Computed density and volume per atom of selected crystals that contain phosphorus

Listed here are the density and volume per atom of 10 crystals that contain phosphorus, as obtained from PBE calculations run in CP2K. One column, the mean atomic mass, comes from the formula rather than from the calculations.

| crystal | mean atomic mass (u) | density (g/cm³) | volume per atom (Å³) |
|---|---|---|---|
| CaLiP (P-62m) | 26.0 | 2.199 | 19.630 |
| Ca6AsPN2 (Pmn2_1) | 37.4 | 2.897 | 21.457 |
| RbTi2PC (P4mm) | 44.8 | 3.141 | 23.707 |
| Al5SbAs2P2 (I-4m2) | 46.8 | 3.287 | 23.669 |
| ScPO4 (I4_1/amd) | 23.3 | 3.580 | 10.816 |
| Y2CdP2Br2 (R3m) | 73.1 | 4.027 | 30.156 |
| Ga3In2As4P (R3m) | 76.9 | 4.969 | 25.712 |
| FeP2 (Pnnm) | 39.3 | 5.097 | 12.791 |
| AlIn2Sb2P (C2/m) | 88.5 | 5.447 | 26.984 |
| TaNbP2 (P3m1) | 84.0 | 7.089 | 19.665 |

Of the crystals in the table, TaNbP2 has the highest density (7.089 g/cm³) and CaLiP the lowest (2.199 g/cm³). In most cases, the crystals with a higher mean atomic mass are also those with a higher density. Compare Ca6AsPN2 with ScPO4. The mean atomic mass of Ca6AsPN2 is higher (37.4 u against 23.3 u), while its density is lower (2.897 g/cm³ against 3.580 g/cm³), contrary to the tendency. Ca6AsPN2 is less dense than ScPO4 even though its atoms are heavier. The reason is that they take up more room, with a volume per atom of 21.457 Å³ against 10.816 Å³, and density is the mean atomic mass divided by the volume per atom.